Calculated density and mean nearest-neighbour distance of crystals of space group Pm-3m

We calculate the density and mean nearest-neighbour distance of 12 crystals of space group Pm-3m with PBE+D3(BJ), using CP2K, and collect the values in the table below. The mean atomic mass in the table follows from the formula and is not a calculated result.

```
crystal   mean atomic mass (u)  density (g/cm³)  mean nearest-neighbour distance (Å)
Mg3ZnO4                   25.3            4.353                               2.1287
Sr3SbN                    79.7            4.774                               2.8023
Sb                       121.8            6.899                               3.0831
NaAg3Cl4                  61.1            4.758                               2.7724
La4BiSb3                 141.2            6.829                               3.2504
BaB6                      28.9            4.364                               1.9413
K3TeH                     49.2            2.783                               2.8558
KLi3I4                    70.9            3.782                               3.1463
Se                        79.0            5.992                               2.7972
La3AlC                    91.1            5.464                               2.8012
SrCd3O4                   61.1            7.052                               2.4323
Mg4SO3                    22.2            3.118                               2.2767
```

The table shows a tendency for the density to increase along with the mean atomic mass. Counter to this tendency, the density of La3AlC (5.464 g/cm³) is lower than that of SrCd3O4 (7.052 g/cm³), even though the mean atomic mass of La3AlC is higher (91.1 u vs 61.1 u). The lower density of La3AlC comes from the space its atoms occupy. Each takes 27.699 Å³, compared with 14.389 Å³ in SrCd3O4, which outweighs the higher mean atomic mass of La3AlC.